Results for crystals of three elements: density, mean nearest-neighbour distance and formation energy

This table holds calculated density, mean nearest-neighbour distance and formation energy for 11 crystals of three elements. The calculations used LDA and were run in VASP. The mean atomic mass column is derived from the formulas, not from the calculations.

| crystal | density (g/cm³) | mean nearest-neighbour distance (Å) | mean atomic mass (u) | formation energy (eV/atom) |
|---|---|---|---|---|
| Ta6SnSb (Pm-3) | 15.475 | 2.68 | 165.77 | -0.1178 |
| Hg3SiTe (Pmmm) | 10.495 | 2.73 | 151.49 | 0.1162 |
| InPd12Pb3 (Im-3m) | 13.166 | 2.80 | 125.84 | -0.3394 |
| PdPt3Ge4 (Pm) | 12.812 | 2.48 | 122.77 | -0.5224 |
| In2TeSe (P-3m1) | 5.859 | 2.71 | 109.05 | -0.3582 |
| TaCo2Rh (P4/mmm) | 13.622 | 2.58 | 100.43 | -0.4092 |
| Ta2NbC3 (Ima2) | 11.553 | 2.14 | 81.81 | -0.1035 |
| YInN2 (R-3m) | 7.357 | 2.35 | 57.94 | -1.0796 |
| Li7TaSe6 (R3) | 4.460 | 2.47 | 50.24 | -1.0888 |
| Nb4VN5 (R-3m) | 8.225 | 2.14 | 49.26 | -1.4024 |
| Co3Ru2Si10 (I4/mmm) | 5.535 | 2.32 | 43.99 | -0.4956 |

The mean atomic mass and the mean nearest-neighbour distance tend to move together in this set: crystals with a higher mean atomic mass usually have a larger mean nearest-neighbour distance. An exception to this is Ta6SnSb. Its mean atomic mass (165.77 u) is higher than that of InPd12Pb3 (125.84 u), yet its mean nearest-neighbour distance (2.68 Å) is smaller than the 2.80 Å of InPd12Pb3.